This file covers 10 crystals of space group Pmmm. Their lattice parameter c, lattice parameter b and Poisson's ratio are results of calculations with rigid-ion Morse in LAMMPS 22 Jul 2025, not measured values.

```
crystal,c (Å),b (Å),Poisson's ratio
BaSrTiSnO6,5.694,5.676,0.2609
BaSrZrTiO6,5.728,5.703,0.2663
TiSiO4,6.279,6.234,0.2915
Si3SnO8,6.291,6.125,0.3037
Ti2SiSnO8,6.462,6.418,0.3016
SiGeSn2O8,6.542,6.374,0.2951
GeSnO4,6.552,6.481,0.2736
ZrSiGeSnO8,6.649,6.382,0.3078
ZrGeO4,6.733,6.538,0.3042
Zr3GeO8,6.801,6.700,0.3180
```

Within the table, the Poisson's ratio is highest for Zr3GeO8, at 0.3180, and lowest for BaSrTiSnO6, at 0.2609. A higher Poisson's ratio goes, for most of the crystals, with a larger lattice parameter c. One case that departs from this is Si3SnO8, whose Poisson's ratio of 0.3037 exceeds the 0.2736 of GeSnO4, while its lattice parameter c of 6.291 Å is smaller than the 6.552 Å of GeSnO4. Of the crystals listed, 4 contain titanium. Their mean Poisson's ratio is 0.2801, against 0.3004 for the remainder.